**Computed effective hole mass, maximum atomic spin moment and lattice parameter a of crystals with the spinel structure**

The table below lists the effective hole mass, maximum atomic spin moment and lattice parameter a of 6 crystals with the spinel structure, calculated with PBEsol in VASP 6.6.1.

```
crystal  hole mass (mₑ)  max. spin moment of an atom (μB)  a (Å)
CaCr2O4           2.906                              2.84  8.647
MgCr2O4           3.069                              2.83  8.330
ZnCr2O4           2.761                              2.83  8.310
Ga2CoO4           3.121                              2.53  8.334
GeNi2O4           1.622                              1.54  8.200
TiNi2O4           1.675                              1.50  8.267
```

The lattice parameter a and the maximum atomic spin moment broadly rise together. Crystals with a larger lattice parameter a mostly also have a larger maximum atomic spin moment. One departure from the trend: Ga2CoO4 has a larger lattice parameter a than ZnCr2O4 (8.334 Å versus 8.310 Å), while its maximum atomic spin moment is smaller (2.53 μB versus 2.83 μB). Of the crystals listed, 3 contain chromium. Their mean maximum atomic spin moment is 2.83 μB, while the others have a mean of 1.86 μB. At the upper end of the maximum atomic spin moment values is CaCr2O4 with 2.84 μB. At the lower end is TiNi2O4 with 1.50 μB.